We calculated the mean nearest-neighbour distance and maximum atomic spin moment of 7 crystals that contain germanium with r2SCAN-L, using VASP, and collected the results in the table.

<table>
<tr><th>crystal</th><th>structure</th><th>mean nearest-neighbour distance (Å)</th><th>max. spin moment of an atom (μB)</th></tr>
<tr><td>MnCoAuGe</td><td>F-43m</td><td>2.6941</td><td>3.9</td></tr>
<tr><td>MnCoPtGe</td><td>F-43m</td><td>2.6260</td><td>3.8</td></tr>
<tr><td>MnCoIrGe</td><td>F-43m</td><td>2.5756</td><td>3.4</td></tr>
<tr><td>MnCoRhGe</td><td>F-43m</td><td>2.5622</td><td>3.5</td></tr>
<tr><td>Co2ReGe</td><td>Heusler</td><td>2.5544</td><td>1.8</td></tr>
<tr><td>CrCo2Ge</td><td>Heusler</td><td>2.4721</td><td>2.2</td></tr>
<tr><td>MnCo2Ge</td><td>Heusler</td><td>2.4707</td><td>3.1</td></tr>
</table>

Compare the maximum atomic spin moment and mean nearest-neighbour distance columns: a larger maximum atomic spin moment tends to go with a larger mean nearest-neighbour distance. Not every pair follows this. For MnCo2Ge and Co2ReGe the maximum atomic spin moment is 3.1 μB and 1.8 μB, and the mean nearest-neighbour distance is 2.4707 Å and 2.5544 Å, so MnCo2Ge has the larger maximum atomic spin moment but the smaller mean nearest-neighbour distance. Among these crystals, Co2ReGe has the smallest maximum atomic spin moment (1.8 μB) and MnCoAuGe the largest (3.9 μB).